### Results for crystals that contain gallium: volume per atom and density

The table lists the volume per atom and density of 9 crystals that contain gallium. All values were calculated with PET-OMat-S in UPET 0.3.1.

<table>
<tr><th>crystal</th><th>volume per atom (Å³)</th><th>density (g/cm³)</th></tr>
<tr><td>Al4GaP7N12 (P3m1)</td><td>11.31</td><td>3.44</td></tr>
<tr><td>Mg2Sc2AlGaO8 (Pm)</td><td>11.34</td><td>3.80</td></tr>
<tr><td>GaCuSiSe4 (I-4)</td><td>24.03</td><td>4.71</td></tr>
<tr><td>AlGa3In4As8 (I-4m2)</td><td>26.60</td><td>5.05</td></tr>
<tr><td>La3GaBr3 (Pm-3m)</td><td>33.08</td><td>5.21</td></tr>
<tr><td>AlGa2In (Pmmm)</td><td>20.51</td><td>5.69</td></tr>
<tr><td>AlGaCo2Cu2As2 (Pm)</td><td>14.03</td><td>7.27</td></tr>
<tr><td>La2AlGaNi8 (P-6m2)</td><td>14.95</td><td>7.81</td></tr>
<tr><td>Nb3Ga (Pm-3n)</td><td>17.50</td><td>8.27</td></tr>
</table>

The density ranges from 3.44 g/cm³ for Al4GaP7N12 to 8.27 g/cm³ for Nb3Ga. No clear tendency links the volume per atom to the density here. The density follows from two quantities. These are the mean atomic mass and the volume per atom. The first is divided by the second. A factor of 1.6605 converts u/Å³ to g/cm³.